This exercise uses calculated data for 8 crystals of four elements. The table gives effective electron mass and minimum direct gap, obtained with PBE+D3 in Quantum ESPRESSO. All crystal structures had been optimized with PBE before the calculations. The mean atomic mass is not a calculated result. It follows directly from the chemical formula.

```
crystal     structure  electron mass (mₑ)  mean atomic mass (u)  minimum direct gap (eV)
Zn4HgTeSe4       Imm2                0.05                  90.6                     0.35
ZnBeCd2Se4         Pm                0.11                  76.9                     0.93
InGaZnO4          R3m                0.18                  44.8                     1.14
Si2Ge3PbN8         Pm                0.33                  42.4                     1.20
Na7AgB4O10         P1                0.56                  21.5                     2.72
CsSbH2O4         P2_1                0.63                  40.1                     2.90
KNa7B4O10          P1                0.52                  18.3                     3.70
LiSiNO         Pca2_1                0.50                  16.3                     5.44
```

The largest effective electron mass in the table belongs to CsSbH2O4, at 0.63 mₑ. The smallest belongs to Zn4HgTeSe4, at 0.05 mₑ. Compare any two crystals in the table. In most cases, the one with the larger minimum direct gap also has the larger effective electron mass. LiSiNO and Na7AgB4O10 run against this tendency. Although LiSiNO has the larger minimum direct gap (5.44 eV, compared with 2.72 eV for Na7AgB4O10), its effective electron mass of 0.50 mₑ is smaller than the 0.56 mₑ of Na7AgB4O10. We now average the effective electron mass over two groups. For the 3 crystals that contain zinc, the mean is 0.11 mₑ. For all others it is 0.51 mₑ.